# Comparison of sheets that contain sulfur by minimum direct gap, layer spacing, interlayer binding energy and electron affinity

This entry collects 6 sheets that contain sulfur. For each one, the minimum direct gap, layer spacing, interlayer binding energy and electron affinity were calculated with PBE+D3(BJ), and the runs were done in GPAW 26.7.0.

| crystal | form | minimum direct gap (eV) | layer spacing (Å) | binding energy of the two layers (J/m²) | electron affinity (eV) |
|---|---|---|---|---|---|
| Bi2Te2S | parallel, Te over Te | 0.94 | 10.848 | 0.24 | 4.43 |
| GaInSeS | turned 180°, Se over Ga | 1.21 | 8.112 | 0.29 | 4.67 |
| HfSeS | parallel, S over Hf | 1.55 | 6.103 | 0.35 | 5.15 |
| ZrS2 | parallel, S over a deeper S | 1.64 | 5.740 | 0.39 | 5.37 |
| MoS2 | turned 180°, S over S | 1.77 | 6.630 | 0.34 | 4.15 |
| HfS2 | parallel, S over Hf | 2.02 | 5.937 | 0.33 | 5.28 |

Looking down the table, you will see that a smaller layer spacing mostly comes with a larger minimum direct gap, although not in every case. Compare MoS2 with HfSeS. The minimum direct gap is 1.77 eV for MoS2 and 1.55 eV for HfSeS, so MoS2 has the larger minimum direct gap. Even so, its layer spacing is larger: 6.630 Å against 6.103 Å.